The change in volume per atom and substitution energy given here for 13 point defects in crystals that contain aluminium came from PET-OMat-S calculations run in UPET 0.3.1.

| crystal | crystal structure | defect | change in volume (%) | substitution energy (eV) |
|---|---|---|---|---|
| Al2SbAs | Cm | S-doped, cell of 24 atoms | -0.43 | 0.051 |
| Al4CoNiRu2 | R-3m | Mn-doped, cell of 32 atoms | -0.43 | 1.202 |
| TiAlCu2 | Heusler | Ga-doped, cell of 32 atoms | 0.00 | 0.302 |
| NbAl2Ru | I-4m2 | Cu-doped, cell of 32 atoms | 0.30 | 0.869 |
| AlCu | WC type | Li-doped, cell of 36 atoms | 0.41 | -0.023 |
| Al2Ga3InN6 | P3m1 | Mn-doped, cell of 36 atoms | 0.61 | 3.249 |
| Al5SbAs4 | R3m | Hg-doped, cell of 40 atoms | 0.94 | 1.354 |
| Ta2AlC | P6_3/mmc | Cd-doped, cell of 32 atoms | 1.10 | 1.099 |
| AlGa2As2P | I-4m2 | Hg-doped, cell of 30 atoms | 1.48 | 1.744 |
| Al5Ni3 | C2/m | Cd-doped, cell of 32 atoms | 1.67 | 1.216 |
| Al4CoNi3 | Im-3m | Sn-doped, cell of 32 atoms | 2.05 | 1.671 |
| ScAl3N4 | Pmm2 | Sn-doped, cell of 32 atoms | 2.23 | 3.375 |
| AlNi | CsCl type | Ti-doped, cell of 32 atoms | 2.51 | 1.618 |

The substitution energy was about the same for Mn-doped Al4CoNiRu2 (1.202 eV) and Cd-doped Al5Ni3 (1.216 eV), while the change in volume per atom was not: -0.43 % for Mn-doped Al4CoNiRu2, 1.67 % for Cd-doped Al5Ni3. Where the substitution energy was higher, the change in volume per atom was mostly larger too. Mn-doped Al2Ga3InN6 and Cd-doped Al5Ni3 did not fit this. The substitution energy of Mn-doped Al2Ga3InN6 was higher (3.249 eV against 1.216 eV), but its change in volume per atom, 0.61 %, was smaller than the 1.67 % of Cd-doped Al5Ni3.